Below are calculated shear modulus, density and minimum optical phonon frequency for 9 crystals that contain platinum. Method: SevenNet-0, program: SevenNet. No calculation is behind the mean atomic mass. It is read off the formula.

```
crystal             shear modulus (GPa)  density (g/cm³)  mean atomic mass (u)  min. optical phonon at Γ (cm⁻¹)
CoNi2PtSi8 (Cm)                   14.51            5.936                 49.67                            35.42
MnNi5CuPt (Pmmm)                  50.78           10.658                 75.88                            76.07
Cu5Pt (C2/m)                      44.91           11.235                 85.47                            69.56
Co3Ni3Pt2 (Pm)                    79.81           12.465                 92.88                            64.88
Mn3Ni2PtSb3 (P3m1)                22.19            8.483                 93.62                            41.80
Zr6Ga2Pt (P-62m)                   7.97            7.767                 97.99                            48.04
Fe2PdPt (C2/m)                    54.82           12.347                103.30                            91.83
YZrPt2 (Amm2)                     21.59           11.321                142.57                            42.89
Ni2CuPt12 (I4/m)                  44.23           18.723                168.13                            58.00
```

As a rule, though with exceptions, the shear modulus is higher where the minimum optical phonon frequency is higher. This does not hold for MnNi5CuPt and Co3Ni3Pt2, though: the minimum optical phonon frequency of MnNi5CuPt is higher (76.07 cm⁻¹ compared with 64.88 cm⁻¹), yet its shear modulus is lower than that of Co3Ni3Pt2 (50.78 GPa compared with 79.81 GPa). The highest minimum optical phonon frequency belongs to Fe2PdPt (91.83 cm⁻¹), the lowest to CoNi2PtSi8 (35.42 cm⁻¹).